Results for crystals of three elements: densities of states near the Fermi level

The table below lists the densities of states near the Fermi level of 18 crystals of three elements, calculated with WC in FLEUR MaX-R8.1. Note the two steps: the structures were relaxed with r2SCAN, and the properties were calculated afterwards with a different method. The mean atomic mass in the table is not a result of the calculations. It follows directly from the chemical formula.

| crystal | structure | DOS within 0.2 eV of the Fermi level (states/eV per atom) | mean atomic mass (u) |
|---|---|---|---|
| TiTaW2 | Pmmm | 1.250 | 149 |
| MnInCo2 | Heusler | 0.996 | 72 |
| ZrTi3Ge2 | I4mm | 0.992 | 63 |
| TiGaNi | P-62m | 0.620 | 59 |
| Ti2SiGe | C2/m | 0.562 | 49 |
| Lu3MgO | Pm-3m | 0.477 | 113 |
| TaNiSi4 | R-3m | 0.449 | 59 |
| Hf2SiGe | C2/m | 0.422 | 114 |
| ZrCuGe2 | P4/nmm | 0.420 | 75 |
| HfW3N4 | C2/m | 0.392 | 98 |
| Hf3TiN4 | P4/mmm | 0.360 | 80 |
| NiPtGe2 | Pmn2_1 | 0.345 | 100 |
| SrRh2Ge2 | I4/mmm | 0.303 | 88 |
| Ni2PtSi6 | I4/mmm | 0.299 | 53 |
| NiIr2Si6 | I4/mmm | 0.274 | 68 |
| Al3NiPt | P3m1 | 0.210 | 67 |
| HfTiC2 | P4/mmm | 0.153 | 63 |
| In2PN | P3m1 | 0.126 | 69 |

For these crystals, knowing the density of states near the Fermi level tells you little about the mean atomic mass. Of all crystals in the table, TiTaW2 has the highest density of states near the Fermi level (1.250 states/eV per atom), and In2PN has the lowest density of states near the Fermi level (0.126 states/eV per atom).